For 8 crystals of space group R-3m, the table gives the formation energy, mean nearest-neighbour distance and density as calculated with PET-OMat-S. The calculations were run in UPET 0.3.1.

\begin{tabular}{lrrr}
\hline
crystal & formation energy (eV/atom) & mean nearest-neighbour distance (Å) & density (g/cm³) \\
\hline
TaW4 & -0.0760 & 2.76 & 18.43 \\
In2Ni3 & -0.1336 & 2.60 & 8.70 \\
TaNbCo4 & -0.1894 & 2.51 & 11.16 \\
TiTaSi2 & -0.2791 & 2.55 & 7.06 \\
Li2Mg4NiPt & -0.3781 & 2.74 & 4.67 \\
ZnCd3Se4 & -0.4528 & 2.81 & 6.59 \\
HfTiC2 & -0.8940 & 2.23 & 9.12 \\
Sc5Al2N7 & -1.7079 & 2.19 & 4.20 \\
\hline
\end{tabular}

On the whole, the density tends to be higher where the formation energy is higher. Compare TiTaSi2 and HfTiC2: the formation energy is higher for TiTaSi2 (−0.2791 eV/atom, against −0.8940 eV/atom), but the density is lower (7.06 g/cm³, against 9.12 g/cm³). Taking the 3 crystals that contain tantalum on their own, their density averages 12.22 g/cm³, against 6.66 g/cm³ for the rest.